## Reading a table of density, lattice parameter c and volume per atom for crystals with the rutile structure

Here we look at 10 crystals with the rutile structure. For each one, the density, lattice parameter c and volume per atom were computed with PET-OMat-S+D3(BJ), using UPET, and the results are collected in the table.

```
crystal  density (g/cm³)   c (Å)  volume per atom (Å³)
Li2S                1.50  3.8479                17.000
CS2                 1.58  5.8252                26.665
SiS2                3.01  3.3420                16.940
Cs2S                3.07  5.5053                53.630
Se2C                3.14  5.8638                29.963
Te2C                4.30  5.8894                34.420
SeI2                4.50  3.8423                40.903
SiSe2               4.91  3.5894                20.952
SnSe2               5.53  4.0374                27.683
HfO2                9.30  3.2136                12.533
```

- For lattice parameter c, the table runs from 3.2136 Å for HfO2 up to 5.8894 Å for Te2C.
- A crystal with a larger volume per atom will, more often than not, also have a larger lattice parameter c.
- The trend breaks for SeI2 and CS2: SeI2 has a larger volume per atom (40.903 Å³, against 26.665 Å³ for CS2), but the lattice parameter c of SeI2 is smaller, at 3.8423 Å against 5.8252 Å.
- Averaged over the 3 crystals that contain carbon, the lattice parameter c is 5.8595 Å, compared with 3.9111 Å for the remaining crystals.